In this section we look at 7 crystals of space group P3m1, whose density and formation energy were calculated with WC in SIESTA and are given in the table below. The mean atomic mass listed in the table follows from the formula of each crystal and does not depend on the calculations.

\begin{tabular}{lrrr}
\hline
crystal & density (g/cm³) & mean atomic mass (u) & formation energy (eV/atom) \\
\hline
Cu7Ag2Sn2Bi & 9.810 & 92.25 & 0.151 \\
ZnHgSeS & 6.378 & 94.25 & -0.441 \\
Zn3Hg3SeS5 & 6.165 & 86.43 & -0.455 \\
MgZnCdTe3 & 5.010 & 97.48 & -0.459 \\
Mg2Mn2Te3Se & 5.396 & 77.53 & -0.509 \\
AlGa2N3 & 5.144 & 34.74 & -1.068 \\
Sc2AlInN4 & 4.380 & 35.97 & -1.419 \\
\hline
\end{tabular}

On the whole, crystals with a higher density also tend to have a higher formation energy, although the trend is not without exceptions. The tendency does not hold for Mg2Mn2Te3Se and MgZnCdTe3. With a higher density (5.396 g/cm³ against 5.010 g/cm³), Mg2Mn2Te3Se still has a lower formation energy (-0.509 eV/atom against -0.459 eV/atom). In the table, Cu7Ag2Sn2Bi has the highest formation energy and Sc2AlInN4 the lowest, with values of 0.151 eV/atom and -1.419 eV/atom respectively.